### Calculated electron affinity and surface energy of films that contain cobalt

GPAW was used with r2SCAN to calculate the electron affinity and surface energy of 7 films that contain cobalt. The table gives the results.

| crystal | crystal structure | film | electron affinity (eV) | surface energy (J/m²) |
|---|---|---|---|---|
| Sr4CoCuN4(100) | C2/m | 12.4 Å | 1.7 | 0.702 |
| Na3In2CoO6(010) | C2/m | 14.1 Å | 2.9 | 1.513 |
| ZrCoBi(110) | half-Heusler | 4.4 Å | 3.7 | 1.456 |
| ZrCoSb(110) | half-Heusler | 10.8 Å | 3.9 | 1.867 |
| TiCoBi(110) | half-Heusler | 6.3 Å | 4.1 | 1.606 |
| TiCoSb(110) | half-Heusler | 6.2 Å | 4.2 | 1.950 |
| Ta2CoO6(001) | P4_2/mnm | 4.5 Å | 6.9 | 2.955 |

In most pairs of crystals, the one with the larger electron affinity also has the higher surface energy. ZrCoBi(110) and Na3In2CoO6(010) break the tendency. With 3.7 eV, the electron affinity of ZrCoBi(110) is larger than the 2.9 eV of Na3In2CoO6(010). Its surface energy, 1.456 J/m², is lower than the 1.513 J/m² of Na3In2CoO6(010). The surface energy ranges from 0.702 J/m² for Sr4CoCuN4(100) to 2.955 J/m² for Ta2CoO6(001).